## Table of phonon-limited resistivity at 300 K and Fermi velocity for crystals of space group P3m1

This table holds calculated phonon-limited resistivity at 300 K and Fermi velocity for 11 crystals of space group P3m1. The calculations used r2SCAN and were run in the unnamed plane-wave code. I note that some of these crystals exist only on paper, and the calculations do not tell whether they can be made.

| crystal | resistivity from phonons at 300 K (μΩ cm) | mean Fermi velocity (×10⁵ m/s) |
|---|---|---|
| InAg2Au | 8 | 11.530 |
| AlNiRh | 10 | 4.842 |
| InAgAu2 | 15 | 10.735 |
| WMoSiGe | 18 | 4.324 |
| TiMoN | 20 | 4.970 |
| WMoSiC | 23 | 4.602 |
| NiTeSe | 24 | 5.183 |
| HfNbSi | 28 | 4.697 |
| PtTeSe | 50 | 4.513 |
| TaSiC2 | 76 | 3.400 |
| HfMoCO | 77 | 2.281 |

Where the Fermi velocity is higher, the phonon-limited resistivity at 300 K is mostly lower. An exception to this is NiTeSe. Its Fermi velocity (5.183 ×10⁵ m/s) is higher than that of WMoSiGe (4.324 ×10⁵ m/s), yet its phonon-limited resistivity at 300 K (24 μΩ cm) is higher than the 18 μΩ cm of WMoSiGe.

I split the table into the 3 crystals that contain carbon and the others. The mean phonon-limited resistivity at 300 K is 59 μΩ cm in the first group and 22 μΩ cm in the second. Of the crystals in the table, HfMoCO has the highest phonon-limited resistivity at 300 K, at 77 μΩ cm, and InAg2Au has the lowest phonon-limited resistivity at 300 K, at 8 μΩ cm.